### Comparing defect formation energy and outward shift of the neighbours across arsenic vacancies in crystals that contain arsenic

The table gives calculated defect formation energy and outward shift of the neighbours for 9 arsenic vacancies in crystals that contain arsenic. The calculations were done in CP2K 2026.2 at the PBE level.

```
crystal     crystal structure                                                      defect  defect formation energy (eV)  mean outward shift of neighbours (Å)
In2AsP                  P-4m2                                As vacancy, cell of 31 atoms                          2.37                                  -0.3
In2SbAs                 P-4m2                                As vacancy, cell of 31 atoms                          2.42                                  -0.2
Ga3Sb2As                 Imm2                                As vacancy, cell of 29 atoms                          2.79                                  -0.2
Sn4As3                   R-3m                  As vacancy (site 1 of 2), cell of 27 atoms                          0.94                                  -0.1
CoNiSi2As2                R3m  As vacancy (next to 3 Co, 1 Ni and 6 Si), cell of 23 atoms                          1.11                                  -0.1
GeAsSe                      –                         As vacancy, sheet, cell of 23 atoms                          1.53                                   0.0
Sn4As3P                 Pm-3m                                As vacancy, cell of 31 atoms                          0.88                                   0.0
RuOsAs4                  P2/m  As vacancy (next to 1 As, 1 Os and 2 Ru), cell of 23 atoms                          3.40                                   0.2
NaCuAs               P6_3/mmc                                As vacancy, cell of 23 atoms                          1.48                                   0.4
```

Looking at the defect formation energy, the two ends are the As vacancy in RuOsAs4 (3.40 eV) and the As vacancy in Sn4As3P (0.88 eV). In this table we could not see any clear relation between the defect formation energy and the outward shift of the neighbours. We consider neutral defects only, with energies taken relative to the pure elements as the source and sink of atoms.